## Computed distance to the site's neighbours, maximum gap near the Fermi level and change in volume per atom, tin-doped crystals

This data set lists the distance to the site's neighbours, maximum gap near the Fermi level and change in volume per atom of 8 tin-doped crystals. All values were calculated with PBEsol in the unnamed code.

```
crystal     crystal structure                      defect  mean distance to neighbours (Å)  max. gap near the Fermi level (eV)  change in volume (%)
Zn2PN3                 Cmc2_1  Sn-doped, cell of 36 atoms                           2.0139                                2.15                   4.0
ZnTe              zinc blende  Sn-doped, cell of 32 atoms                           3.0013                                0.48                   3.2
ZnS               zinc blende  Sn-doped, cell of 32 atoms                           2.7014                                1.07                   3.6
Si3N4                    P31c  Sn-doped, cell of 28 atoms                           1.9807                                3.70                   4.2
PbTiO3                 P2_1/m  Sn-doped, cell of 30 atoms                           2.3615                                2.43                  −1.6
AlGa2In2P5                 Cm  Sn-doped, cell of 30 atoms                           2.5574                                1.18                   0.4
ZnO                  wurtzite  Sn-doped, cell of 36 atoms                           2.1574                                0.74                   2.7
GaAl3As4                 Amm2  Sn-doped, cell of 64 atoms                           2.6186                                0.88                   0.8
```

Of the crystals listed, Sn-doped ZnTe has the smallest maximum gap near the Fermi level (0.48 eV) and Sn-doped Si3N4 the largest (3.70 eV). Crystals with a larger distance to the site's neighbours generally have a smaller maximum gap near the Fermi level, although the pattern is not without exceptions. One counter-example is Sn-doped ZnS, whose distance to the site's neighbours of 2.7014 Å is larger than the 2.1574 Å of Sn-doped ZnO. Even so, its maximum gap near the Fermi level is larger, at 1.07 eV compared with 0.74 eV.